# On the electron affinity, mean nearest-neighbour distance, surface energy and minimum direct gap of films with (11-20) faces

Calculations with r2SCAN in VASP yield the electron affinity, mean nearest-neighbour distance, surface energy and minimum direct gap of 17 films with (11-20) faces, which the table collects.

\begin{tabular}{lrrrrrr}
\hline
crystal & crystal structure & film & electron affinity (eV) & mean nearest-neighbour distance (Å) & surface energy (J/m²) & minimum direct gap (eV) \\
\hline
ZnHgSe2(11-20) & R3m & 4.1 Å & 3.886 & 2.4373 & 0.2 & 1.98 \\
Pb2SeS(11-20) & R-3m & 4.3 Å & 3.023 & 2.7420 & 0.2 & 2.09 \\
Cs2O(11-20) & R-3m & 6.2 Å & 1.211 & 2.6583 & 0.2 & 1.11 \\
KBiS2(11-20) & R-3m & 8.3 Å & 2.172 & 2.7168 & 0.3 & 2.43 \\
MgTe(11-20) & wurtzite & 6.9 Å & 2.761 & 2.7393 & 0.4 & 3.33 \\
Sn2Pb3Se4S(11-20) & R3m & 6.4 Å & 3.864 & 2.6899 & 0.4 & 0.76 \\
AlIn2SbAs2(11-20) & P3m1 & 6.5 Å & 4.548 & 2.5896 & 0.5 & 0.71 \\
KLuS2(11-20) & R-3m & 4.0 Å & 2.135 & 2.7074 & 0.6 & 3.46 \\
ZnS(11-20) & R3m & 5.7 Å & 3.215 & 2.2709 & 0.6 & 3.16 \\
Al3BiSbAs(11-20) & P3m1 & 6.4 Å & 4.776 & 2.5717 & 0.6 & 0.36 \\
AlGaAsP(11-20) & P3m1 & 7.9 Å & 3.695 & 2.3582 & 0.8 & 2.00 \\
LaCuO2(11-20) & R-3m & 7.6 Å & 1.353 & 1.9212 & 0.8 & 2.40 \\
AlGeP(11-20) & P3m1 & 9.8 Å & 4.667 & 2.3570 & 1.1 & 0.65 \\
YAlO3(11-20) & R-3c & 10.6 Å & 2.054 & 1.9318 & 1.5 & 4.75 \\
InAlN2(11-20) & R3m & 6.6 Å & 4.091 & 1.8968 & 1.6 & 1.49 \\
ScAlO3(11-20) & R3c & 7.6 Å & 2.563 & 1.8935 & 1.7 & 4.27 \\
NbSi3C4(11-20) & R3m & 6.3 Å & 4.193 & 1.8411 & 2.3 & 0.47 \\
\hline
\end{tabular}

Taking the 3 crystals that contain selenium as a group, their mean surface energy is 0.3 J/m², against 0.9 J/m² for all others. Crystals with a higher surface energy tend to have a smaller mean nearest-neighbour distance, though not without exception. Compare KLuS2(11-20) and ZnHgSe2(11-20): the first has the higher surface energy, 0.6 J/m² against 0.2 J/m², but its mean nearest-neighbour distance is larger, 2.7074 Å against 2.4373 Å. Likewise, MgTe(11-20) has the higher surface energy when compared with Cs2O(11-20) (0.4 J/m² against 0.2 J/m²), but the mean nearest-neighbour distance of MgTe(11-20), 2.7393 Å, is larger than that of Cs2O(11-20), 2.6583 Å.